## Table of band gap, density and lattice parameter a for crystals of space group P-43m

The table lists the band gap, density and lattice parameter a of 7 crystals of space group P-43m, as calculated with mBEEF in VASP 6.6.1.

```
crystal,band gap (eV),density (g/cm³),a (Å)
AlIn3N4,0.860,6.27,4.84
GaIn3N4,0.267,6.74,4.87
ScIn3N4,1.430,5.99,4.98
Cu3AsS4,0.000,4.44,5.28
Ga3AlAs4,1.357,4.94,5.65
GaAl3As4,1.589,4.11,5.66
Ga4Sb3P,0.238,5.31,5.95
```

Of all crystals listed, Ga4Sb3P has the largest lattice parameter a (5.95 Å), while AlIn3N4 has the smallest (4.84 Å). As a general tendency, the density is lower where the lattice parameter a is larger. The tendency does not hold for every pair. For Ga4Sb3P, the lattice parameter a is larger than for Cu3AsS4 (5.95 Å and 5.28 Å), but the density is higher (5.31 g/cm³ and 4.44 g/cm³). Separating the 3 crystals that contain indium from the rest gives a mean lattice parameter a of 4.90 Å for the former and 5.63 Å for the latter.